Chlorine-doped crystals: substitution energy, change in volume per atom and distance to the site's neighbours

The table below lists the substitution energy, change in volume per atom and distance to the site's neighbours of 11 chlorine-doped crystals, calculated with SevenNet-l3i5 in SevenNet 0.13.0.

```json
[
  {"crystal": "Ba2AgIO6", "crystal structure": "Fm-3m", "defect": "Cl-doped, cell of 40 atoms", "substitution energy (eV)": 5.868, "change in volume (%)": -2.81, "mean distance to neighbours (Å)": 2.16},
  {"crystal": "Sc2GaInO6", "crystal structure": "Cm", "defect": "Cl-doped, cell of 30 atoms", "substitution energy (eV)": 2.124, "change in volume (%)": 5.31, "mean distance to neighbours (Å)": 2.22},
  {"crystal": "AlGaO3", "crystal structure": "R32", "defect": "Cl-doped, cell of 40 atoms", "substitution energy (eV)": 5.110, "change in volume (%)": 3.44, "mean distance to neighbours (Å)": 2.25},
  {"crystal": "SiGeN2O", "crystal structure": "Cm", "defect": "Cl-doped, cell of 30 atoms", "substitution energy (eV)": 2.707, "change in volume (%)": 1.96, "mean distance to neighbours (Å)": 2.31},
  {"crystal": "HfGeO4", "crystal structure": "I4_1/a", "defect": "Cl-doped, cell of 24 atoms", "substitution energy (eV)": 4.228, "change in volume (%)": 5.10, "mean distance to neighbours (Å)": 2.36},
  {"crystal": "ZrHfSi2O8", "crystal structure": "I-4", "defect": "Cl-doped, cell of 24 atoms", "substitution energy (eV)": 4.404, "change in volume (%)": 4.65, "mean distance to neighbours (Å)": 2.38},
  {"crystal": "GdTaO4", "crystal structure": "C2/c", "defect": "Cl-doped, cell of 24 atoms", "substitution energy (eV)": 4.367, "change in volume (%)": 6.14, "mean distance to neighbours (Å)": 2.50},
  {"crystal": "Ta3Nb3B4C2", "crystal structure": "P-3m1", "defect": "Cl-doped, cell of 36 atoms", "substitution energy (eV)": 1.102, "change in volume (%)": 2.37, "mean distance to neighbours (Å)": 2.52},
  {"crystal": "InAgO2", "crystal structure": "R-3m", "defect": "Cl-doped, cell of 28 atoms", "substitution energy (eV)": 1.548, "change in volume (%)": 3.36, "mean distance to neighbours (Å)": 2.56},
  {"crystal": "KLuS2", "crystal structure": "C2/m", "defect": "Cl-doped, −1.5% biaxial strain in the (10-10) plane, cell of 36 atoms", "substitution energy (eV)": -0.302, "change in volume (%)": 0.17, "mean distance to neighbours (Å)": 2.86},
  {"crystal": "PtBiTe", "crystal structure": "P2_13", "defect": "Cl-doped, cell of 24 atoms", "substitution energy (eV)": 0.457, "change in volume (%)": -0.96, "mean distance to neighbours (Å)": 2.86}
]
```

Crystals with a larger distance to the site's neighbours mostly had a lower substitution energy, though not in every case. The trend did not hold for Cl-doped ZrHfSi2O8 and Cl-doped Sc2GaInO6: Cl-doped ZrHfSi2O8 had the larger distance to the site's neighbours (2.38 Å, against 2.22 Å for Cl-doped Sc2GaInO6), but its substitution energy, 4.404 eV, was higher than that of Cl-doped Sc2GaInO6, 2.124 eV.

We saw the same kind of deviation for Cl-doped GdTaO4 and Cl-doped SiGeN2O. Here Cl-doped GdTaO4 showed the larger distance to the site's neighbours (2.50 Å, compared with 2.31 Å for Cl-doped SiGeN2O), but the substitution energy computed for Cl-doped GdTaO4, 4.367 eV, was higher than the 2.707 eV computed for Cl-doped SiGeN2O. At the top of the range for substitution energy was Cl-doped Ba2AgIO6 with 5.868 eV. At the bottom was Cl-doped KLuS2 with -0.302 eV.

All defects were treated as neutral. Their energies refer to atoms exchanged with the pure elements.